# Calculated surface energy, mean nearest-neighbour distance, density of states near the Fermi level and work function of films with (100) faces that contain silicon

We used VASP 6.6.1 with PBE to calculate the surface energy, mean nearest-neighbour distance, density of states near the Fermi level and work function of 15 films with (100) faces that contain silicon. The table shows the values.

| crystal | crystal structure | film | surface energy (J/m²) | mean nearest-neighbour distance (Å) | DOS within 0.2 eV of the Fermi level (states/eV per atom) | work function (eV) |
|---|---|---|---|---|---|---|
| CoNiSi4(100) | C2/m | 12.4 Å | 1.3 | 2.30 | 0.27 | 4.90 |
| TaReSi4(100) | C2/m | 11.9 Å | 2.0 | 2.53 | 0.44 | 5.05 |
| NbWSi4(100) | C2/m | 16.1 Å | 2.1 | 2.60 | 0.45 | 4.27 |
| NiPtSi2(100) | Pmn2_1 | 8.8 Å | 1.6 | 2.33 | 0.45 | 4.88 |
| NiPtSiGe(100) | P2_1 | 14.6 Å | 0.6 | 2.41 | 0.45 | 4.66 |
| Ni2Si(100) | Pnma | 10.0 Å | 1.8 | 2.31 | 0.50 | 4.66 |
| CoNiSi2(100) | Pmn2_1 | 6.3 Å | 2.0 | 2.23 | 0.52 | 4.72 |
| WSi2(100) | I4/mmm | 9.7 Å | 2.7 | 2.57 | 0.53 | 4.91 |
| WMoSi4(100) | C2/m | 7.8 Å | 2.4 | 2.55 | 0.56 | 4.50 |
| IrSi(100) | Pnma | 8.4 Å | 2.5 | 2.39 | 0.65 | 4.99 |
| ScNi2Si2(100) | I4/mmm | 7.6 Å | 1.9 | 2.36 | 0.72 | 4.43 |
| TiSi(100) | Cmmm | 7.3 Å | 1.6 | 2.63 | 0.72 | 3.89 |
| CaNi2Si2(100) | I4/mmm | 4.0 Å | 1.3 | 2.38 | 0.81 | 3.89 |
| YTiSi(100) | P4/nmm | 8.1 Å | 1.6 | 2.72 | 0.96 | 3.50 |
| TiNiSi(100) | P4/nmm | 7.2 Å | 2.4 | 2.40 | 1.07 | 4.25 |

Where the work function is larger, the density of states near the Fermi level is usually lower. For IrSi(100) and NbWSi4(100) the order is not as expected. IrSi(100) has a larger work function (4.99 eV against 4.27 eV) and a higher density of states near the Fermi level (0.65 states/eV per atom against 0.45 states/eV per atom). WSi2(100) and NiPtSiGe(100) are also an exception. WSi2(100) has the larger work function (4.91 eV against 4.66 eV), yet its density of states near the Fermi level is higher (0.53 states/eV per atom against 0.45 states/eV per atom).